**Table of density of states near the Fermi level, density and lattice parameter a for crystals of the Cu3Au type**

This table covers 17 crystals of the Cu3Au type. Listed are density of states near the Fermi level, density and lattice parameter a, calculated at the revPBE level with SIESTA 5.4.2. Mean atomic mass comes directly from the chemical formula, not from the calculations.

| crystal | DOS within 0.2 eV of the Fermi level (states/eV per atom) | mean atomic mass (u) | density (g/cm³) | a (Å) |
|---|---|---|---|---|
| Pd3Pt | 2.022 | 128.59 | 13.8 | 3.959 |
| Ni3Pt | 1.629 | 92.79 | 12.3 | 3.684 |
| NbW3 | 1.491 | 161.11 | 15.5 | 4.102 |
| Zr3Cu | 1.300 | 84.30 | 6.8 | 4.342 |
| RuW3 | 0.998 | 163.15 | 17.0 | 3.993 |
| FePt3 | 0.989 | 160.27 | 17.5 | 3.933 |
| MgPd3 | 0.950 | 85.89 | 8.9 | 4.002 |
| LuMg3 | 0.786 | 61.97 | 4.1 | 4.642 |
| FePd3 | 0.756 | 93.78 | 10.4 | 3.912 |
| HfIr3 | 0.735 | 188.79 | 19.9 | 3.981 |
| FeNi3 | 0.732 | 57.98 | 8.5 | 3.570 |
| ZrIr3 | 0.726 | 166.97 | 17.5 | 3.989 |
| CaTl3 | 0.648 | 163.30 | 8.8 | 4.986 |
| NbIr3 | 0.412 | 167.39 | 18.3 | 3.933 |
| CaPb3 | 0.395 | 165.42 | 8.5 | 5.050 |
| ScAl3 | 0.345 | 31.48 | 3.0 | 4.125 |
| Li3Au | 0.337 | 54.45 | 5.6 | 4.000 |

Mean atomic mass generally follows density: crystals whose density is higher mostly have a higher mean atomic mass. Pd3Pt and CaPb3 do not fit this pattern. Density is higher for Pd3Pt (13.8 g/cm³ against 8.5 g/cm³), while its mean atomic mass is lower (128.59 u against 165.42 u). Although the atoms of CaPb3 are heavier than those of Pd3Pt, CaPb3 is the less dense crystal. Its atoms take up more room, 32.19 Å³ against 15.51 Å³ per atom, and this outweighs the higher mass. Of all entries, HfIr3 shows the highest density and ScAl3 the lowest: 19.9 g/cm³ against 3.0 g/cm³. The 3 entries that contain iridium have an average density of 18.6 g/cm³, compared with 10.1 g/cm³ for all other entries. Replacing one element by the next heavier one in its group raises density each time: FeNi3 8.5 g/cm³, FePd3 10.4 g/cm³, FePt3 17.5 g/cm³.